This table covers 16 crystals of the CsCl type that contain palladium. For each it gives lattice parameter a and maximum zone-centre phonon frequency without LO shift, as calculated with PBEsol using VASP.

```
crystal  a (Å)  max. phonon at Γ, no LO shift (cm⁻¹)
TaPd      3.19                                  93.8
LuPd      3.39                                 115.8
InPd      3.25                                 145.0
CaPd      3.47                                 161.8
ScPd      3.27                                 167.8
TiPd      3.13                                 175.2
AuPd      3.16                                 177.5
FePd      3.00                                 180.4
ZnPd      3.02                                 200.1
MnPd      3.07                                 207.5
CuPd      2.96                                 222.7
NiPd      2.93                                 226.1
AlPd      3.04                                 238.8
MgPd      3.15                                 249.9
BePd      2.80                                 382.9
LiPd      2.94                                 397.5
```

Most pairs of crystals follow one pattern. The one with the higher maximum zone-centre phonon frequency without LO shift has the smaller lattice parameter a. One exception is MgPd against FePd. MgPd has the higher maximum zone-centre phonon frequency without LO shift (249.9 cm⁻¹ against 180.4 cm⁻¹), but its lattice parameter a is larger: 3.15 Å against 3.00 Å.